## Table of formation energy and mean nearest-neighbour distance for crystals of space group Cmmm

The formation energy and mean nearest-neighbour distance in this table rest on calculations with PBEsol in CP2K and cover 15 crystals of space group Cmmm.

\begin{tabular}{lrr}
\hline
crystal & formation energy (eV/atom) & mean nearest-neighbour distance (Å) \\
\hline
MoSi & -0.0423 & 2.52 \\
Ge3SnTe4 & -0.2097 & 3.00 \\
NbAsSe4 & -0.2358 & 2.58 \\
Ge3SnSe4 & -0.3207 & 2.83 \\
MoSiGe & -0.3730 & 2.63 \\
Ti2AlGa & -0.4703 & 2.78 \\
Al4Ni3Ag & -0.4921 & 2.53 \\
TiW2MoSi8 & -0.5202 & 2.61 \\
Ti2TaRu3 & -0.6258 & 2.66 \\
Ru3WO8 & -1.4030 & 1.93 \\
VPbO4 & -1.5695 & 1.96 \\
TaRu3O8 & -1.5913 & 1.96 \\
TaBiO4 & -2.0924 & 2.03 \\
ZrGeO4 & -2.4772 & 1.96 \\
ZrHfO4 & -3.5552 & 2.08 \\
\hline
\end{tabular}

The table shows a tendency for the formation energy to be higher when the mean nearest-neighbour distance is larger. Ti2AlGa runs against this trend. Its mean nearest-neighbour distance is larger than that of MoSi (2.78 Å against 2.52 Å), yet its formation energy is lower (−0.4703 eV/atom against −0.0423 eV/atom).